The following table gives calculated elastic constant C44, c-axis Drude plasma energy and Young's modulus for 7 crystals that contain aluminium. The calculations used PBE and were carried out in VASP 6.6.1.

```
crystal   structure  C44 (GPa)  c-axis Drude plasma energy (eV)  Young's modulus (GPa)
Al2AsP         R-3m         54                            5.148                    122
Al3PN2         P3m1         54                            2.028                    157
Al3NiCu        P3m1         80                            4.950                    198
TiAlN2        P-4m2         98                            2.638                    217
NbAl2Ru3      P-3m1        104                            3.427                    279
Al2RhRu      P4/mmm        113                            5.593                    281
AlCo2Mo      P4/mmm        164                            4.225                    324
```

In most rows, a higher Young's modulus is paired with a higher elastic constant C44. Treat this as a tendency, not a rule. The highest Young's modulus in the table belongs to AlCo2Mo, and the lowest Young's modulus belongs to Al2AsP.